The table below lists the defect formation energy and outward shift of the neighbours of 19 point defects in crystals that contain phosphorus, as calculated with PBEsol in VASP.

| crystal | crystal structure | defect | defect formation energy (eV) | mean outward shift of neighbours (Å) |
|---|---|---|---|---|
| Ga3AsP2 | I-4m2 | Ga vacancy (next to 2 As and 2 P), cell of 29 atoms | 3.656 | -0.30 |
| Al4AsP3 | P-43m | As-on-P antisite, cell of 32 atoms | 0.296 | 0.06 |
| AlGa5PN5 | R3 | N vacancy (site 1 of 3), cell of 23 atoms | 3.028 | 0.00 |
| GaInAsP | P3m1 | In vacancy, cell of 35 atoms | 2.314 | -0.45 |
| AlGaPN | Pmm2 | P-on-N antisite, cell of 32 atoms | 0.452 | 0.33 |
| GaAlP2 | R3m | Al-on-P antisite (next to 1 Al and 3 Ga), cell of 28 atoms | 3.540 | 0.12 |
| ScAl2P3 | P-6m2 | Al vacancy, cell of 23 atoms | 3.247 | -0.03 |
| Tl2Pt10AsP | Pmmm | P-on-Pt antisite (site 4 of 5), cell of 28 atoms | 1.592 | 0.21 |
| In5As2P3 | Imm2 | P vacancy (site 2 of 2), cell of 29 atoms | 2.420 | -0.28 |
| Al3Ga2InP6 | Cm | In-on-Ga antisite (site 2 of 2), cell of 36 atoms | 0.523 | 0.14 |
| AlGa3As3P | Pm | Ga-on-P antisite, cell of 32 atoms | 2.458 | 0.06 |
| In4SbP3 | Amm2 | P-on-Sb antisite, cell of 32 atoms | -0.587 | -0.19 |
| Mg4PbAs2P2 | P4/mmm | Mg-on-Pb antisite, cell of 36 atoms | -0.404 | -0.05 |
| MoP | NiAs type | Mo vacancy, +1% biaxial strain in the (0001) plane, cell of 35 atoms | 0.511 | -0.09 |
| In4Sb3P | P-4m2 | Sb-on-In antisite (next to 2 P and 2 Sb), cell of 32 atoms | 1.351 | 0.10 |
| InPS4 | I-4 | In-on-P antisite, cell of 30 atoms | 2.431 | 0.39 |
| AlIn2P2N | P3m1 | P-on-N antisite, cell of 24 atoms | -0.792 | 0.24 |
| AlGa3As2P2 | P3m1 | Ga vacancy (site 3 of 3), cell of 31 atoms | 3.735 | -0.16 |
| AlInP2 | P-4m2 | In-on-P antisite, cell of 32 atoms | 3.353 | 0.16 |

The values for defect formation energy and outward shift of the neighbours appear unrelated in this table. Among all entries, the In-on-P antisite in InPS4 shows the largest outward shift of the neighbours and the In vacancy in GaInAsP the smallest outward shift of the neighbours, with values of 0.39 Å and -0.45 Å respectively.